## Calculated Poisson's ratio and shear modulus of crystals that contain oxygen

The table lists the Poisson's ratio and shear modulus of 12 crystals that contain oxygen, as calculated with MACE-MPA-0 in MACE. No calculation is involved in the mean atomic mass, which is given by the formula of each crystal.

```
crystal,Poisson's ratio,mean atomic mass (u),shear modulus (GPa)
BaPbO2 (R-3m),0.398,94.1,8
Cs2NaLiSiO4 (P1),0.341,43.1,13
V2Cd2O7 (C2/m),0.351,39.9,27
Mg2ZnCdS2O2 (Pm),0.333,40.3,27
Ga4CO4 (Cmc2_1),0.277,39.4,40
BaSrAs4O12 (P2/m),0.285,39.8,52
Li3Ni2SbO6 (C2/c),0.269,29.7,57
Sr5Sb3O12 (P-1),0.276,49.8,57
CsLaTa2O6 (Fm-3m),0.341,73.0,64
V2WMoO8 (P1),0.327,42.5,73
Ir3RuO8 (Immm),0.352,67.1,84
Zn2SiSnO6 (R3),0.293,37.4,97
```

Crystals with a higher Poisson's ratio tend to have a higher mean atomic mass as well. One departure is seen for V2Cd2O7, whose Poisson's ratio of 0.351 is higher than the 0.276 of Sr5Sb3O12, while its mean atomic mass of 39.9 u is lower than the 49.8 u of Sr5Sb3O12. V2Cd2O7 and Ir3RuO8 have nearly the same Poisson's ratio (0.351 and 0.352), but clearly different values of mean atomic mass (39.9 u and 67.1 u). Among the crystals listed, BaPbO2 has the highest Poisson's ratio, at 0.398, and Li3Ni2SbO6 the lowest, at 0.269.